### Crystals of space group Pm-3m that contain carbon: computed lattice parameter a and Poisson's ratio

The table lists the lattice parameter a and Poisson's ratio of 13 crystals of space group Pm-3m that contain carbon, which we calculate with PBEsol in GPAW 26.7.0.

| crystal | a (Å) | Poisson's ratio |
|---|---|---|
| GaFe3C | 3.73 | 0.3172 |
| ScCo3C | 3.77 | 0.2996 |
| ZnCo3C | 3.70 | 0.2843 |
| Fe3GeC | 3.71 | 0.2651 |
| Mn3InC | 3.87 | 0.2629 |
| Nb3VC4 | 4.38 | 0.2160 |
| Ti3TaC4 | 4.34 | 0.2094 |
| Hf3VC4 | 4.52 | 0.2075 |
| Sc3SnC | 4.48 | 0.1826 |
| Y3TlC | 4.85 | 0.1799 |
| Sc3TlC | 4.50 | 0.1736 |
| Sc3InC | 4.50 | 0.1732 |
| Lu3TlC | 4.71 | 0.1710 |

In most cases a higher Poisson's ratio comes with a smaller lattice parameter a. A case that does not fit is the comparison of GaFe3C (Poisson's ratio 0.3172, lattice parameter a 3.73 Å) with ZnCo3C (Poisson's ratio 0.2843, lattice parameter a 3.70 Å), where the higher Poisson's ratio is accompanied by a larger lattice parameter a. ScCo3C and Fe3GeC also depart from the tendency. ScCo3C has the higher Poisson's ratio of the two, at 0.2996 against 0.2651, yet its lattice parameter a of 3.77 Å is larger than the 3.71 Å of Fe3GeC.